This section looks at 9 crystals with the cubic perovskite structure. For each of them, the mean nearest-neighbour distance, density and maximum atomic spin moment were calculated with r2SCAN, using the unnamed plane-wave code.

| crystal | mean nearest-neighbour distance (Å) | density (g/cm³) | max. spin moment of an atom (μB) |
|---|---|---|---|
| VAlO3 | 1.946 | 4.50 | 2.083 |
| MnHgO3 | 2.036 | 9.48 | 2.422 |
| SrCrO3 | 2.064 | 5.62 | 1.635 |
| SrFeO3 | 2.073 | 5.67 | 3.301 |
| BaVO3 | 2.131 | 6.44 | 0.940 |
| RuBiO3 | 2.140 | 9.63 | 0.674 |
| RuPbO3 | 2.146 | 9.51 | 1.172 |
| KFeF3 | 2.218 | 3.67 | 3.424 |
| PaBaO3 | 2.431 | 7.64 | 0.720 |

Among these crystals, the maximum atomic spin moment is largest for KFeF3 (3.424 μB) and smallest for RuBiO3 (0.674 μB). As a rough trend, the density is lower for crystals whose maximum atomic spin moment is larger. MnHgO3 and SrCrO3 go against this tendency. MnHgO3 has the larger maximum atomic spin moment of the two (2.422 μB against 1.635 μB), but its density (9.48 g/cm³) is higher than that of SrCrO3 (5.62 g/cm³).